Poisson's ratio and density for a set of crystals of space group Pmm2

Using tblite with GFN1-xTB, Poisson's ratio and density were computed for 16 crystals of space group Pmm2, and these values make up the table below. Only the mean atomic mass was obtained without calculation, simply from the formula.

| crystal | mean atomic mass (u) | Poisson's ratio | density (g/cm³) |
|---|---|---|---|
| NbWMo2Se8 | 91.70 | 0.280 | 8.05 |
| Al4AsP3 | 34.47 | 0.280 | 2.67 |
| Ga4SbAsP2 | 67.19 | 0.285 | 4.59 |
| Al3BAs2P2 | 37.94 | 0.300 | 3.30 |
| NbWMo2S8 | 60.43 | 0.304 | 5.85 |
| NbMo3Se8 | 84.38 | 0.306 | 7.29 |
| Al4As3P | 45.46 | 0.307 | 3.50 |
| Al5BAs6 | 49.60 | 0.315 | 4.11 |
| Ge7Pb | 89.45 | 0.317 | 5.68 |
| AlGaIn2P4 | 56.28 | 0.319 | 3.92 |
| ZrTaW2S8 | 74.69 | 0.320 | 6.96 |
| Al4SbAsP2 | 45.82 | 0.320 | 3.43 |
| Al3In3AsP5 | 54.60 | 0.327 | 3.82 |
| GaInAsP | 72.61 | 0.329 | 4.90 |
| Si5Sn3 | 62.07 | 0.339 | 4.05 |
| In3AsP2 | 80.22 | 0.358 | 4.93 |

For this set, knowing Poisson's ratio tells us little about mean atomic mass. Both Al5BAs6 and Ge7Pb have close values of Poisson's ratio (0.315 and 0.317), yet Al5BAs6 has a mean atomic mass of 49.60 u and Ge7Pb one of 89.45 u.